Crystals of space group Cmmm: effective electron mass, effective hole mass and volume per atom

Using VASP with r2SCAN, we calculated the effective electron mass, effective hole mass and volume per atom of 10 crystals of space group Cmmm. Here are the numbers. Unlike the other columns, the mean atomic mass is simply worked out from the formula.

| crystal | mean atomic mass (u) | electron mass (mₑ) | hole mass (mₑ) | volume per atom (Å³) |
|---|---|---|---|---|
| TiSiO4 | 23.32 | 0.9 | 1.738 | 9.113 |
| SiGeO4 | 27.45 | 0.4 | 1.268 | 8.546 |
| Si3SnO8 | 27.58 | 0.4 | 1.368 | 8.810 |
| Sc7InN8 | 33.85 | 0.3 | 0.395 | 11.625 |
| ZrGeO4 | 37.98 | 0.4 | 1.703 | 11.169 |
| ScSbO4 | 38.45 | 0.4 | 1.688 | 11.909 |
| HfSiGeSnO8 | 43.83 | 0.4 | 1.548 | 10.389 |
| TaAlO4 | 45.32 | 0.9 | 1.633 | 10.331 |
| NbBiO4 | 60.98 | 0.6 | 0.376 | 14.141 |
| SrSeS | 66.22 | 0.7 | 0.817 | 28.974 |

The largest volume per atom in the table belongs to SrSeS (28.974 Å³), and the smallest to SiGeO4 (8.546 Å³). The volume per atom and the mean atomic mass mostly move together here. A crystal with a larger volume per atom usually also has a higher mean atomic mass. The trend does not hold for Sc7InN8 and TaAlO4. The volume per atom is 11.625 Å³ for Sc7InN8 and 10.331 Å³ for TaAlO4, while the mean atomic mass is 33.85 u for Sc7InN8, which is lower than the 45.32 u of TaAlO4. Among the 4 crystals that contain silicon, the mean volume per atom comes to 9.214 Å³. The other crystals reach a mean of 14.691 Å³.